Volume per atom, minimum direct gap and density for a set of crystals of space group R-3m

For this exercise I calculated the volume per atom, minimum direct gap and density of 13 crystals of space group R-3m with PW91, running SIESTA 5.4.2, and collected the results in the table below. The mean atomic mass column is taken from the formula, not from the calculations.

| crystal | mean atomic mass (u) | volume per atom (Å³) | minimum direct gap (eV) | density (g/cm³) |
|---|---|---|---|---|
| Pb4SeS3 | 125 | 28.057 | 0.55 | 7.427 |
| Pb2SeS | 131 | 28.941 | 0.57 | 7.537 |
| NaTlO2 | 65 | 14.273 | 0.67 | 7.544 |
| ZrRuN2 | 55 | 10.772 | 0.67 | 8.490 |
| NaBiSe2 | 97 | 27.892 | 1.28 | 5.803 |
| NaBiTe2 | 122 | 33.654 | 1.34 | 6.009 |
| AuAsO2 | 76 | 14.953 | 1.58 | 8.436 |
| Mg6ZnS7 | 31 | 18.005 | 2.28 | 2.870 |
| ScGaN2 | 36 | 10.702 | 2.61 | 5.535 |
| MgZnO2 | 30 | 9.919 | 2.76 | 5.093 |
| Mg6ZnO7 | 23 | 9.804 | 3.37 | 3.910 |
| LiGaO2 | 27 | 9.317 | 3.76 | 4.841 |
| LiAlO2 | 16 | 8.387 | 6.12 | 3.263 |

As a rule, where the minimum direct gap is larger, the density is lower. Compare AuAsO2 with Pb4SeS3: with minimum direct gap values of 1.58 eV and 0.55 eV, the minimum direct gap of AuAsO2 is larger. Its density, however, is higher, at 8.436 g/cm³ against 7.427 g/cm³. LiGaO2 and Mg6ZnS7 likewise go against the trend. I get 3.76 eV and 2.28 eV for the minimum direct gap of LiGaO2 and Mg6ZnS7, so LiGaO2 has the larger minimum direct gap. Its density, however, is higher: 4.841 g/cm³ for LiGaO2 and 2.870 g/cm³ for Mg6ZnS7. If I take only the 3 crystals that contain magnesium, the mean density is 3.958 g/cm³. Without them it is 6.489 g/cm³.